Elastic constant C11 and mean nearest-neighbour distance computed for crystals of space group P-6m2 that contain phosphorus

Here are 9 crystals of space group P-6m2 that contain phosphorus with their elastic constant C11 and mean nearest-neighbour distance. The values were calculated with PET-OMat-S, using UPET 0.3.1.

| crystal | C11 (GPa) | mean nearest-neighbour distance (Å) |
|---|---|---|
| Cs6AsP | 13 | 3.6887 |
| Rb6AsP | 16 | 3.5319 |
| K6AsP | 21 | 3.3603 |
| Ba3BiP | 27 | 3.2270 |
| KBa2PCl2 | 40 | 3.2159 |
| Ca2AgAuP2 | 146 | 2.7184 |
| ScTaSbP | 140 | 2.6212 |
| Ni2PI | 132 | 2.4554 |
| Cr2AsP | 79 | 2.4462 |

The elastic constant C11 and the mean nearest-neighbour distance mostly move in opposite directions here, with a higher elastic constant C11 usually meaning a smaller mean nearest-neighbour distance. An example that does not fit is Ca2AgAuP2, whose elastic constant C11 of 146 GPa is higher than the 79 GPa of Cr2AsP, while its mean nearest-neighbour distance, at 2.7184 Å, is larger than the 2.4462 Å of Cr2AsP. Of the crystals in the table, Ca2AgAuP2 has the highest elastic constant C11 (146 GPa) and Cs6AsP the lowest elastic constant C11 (13 GPa).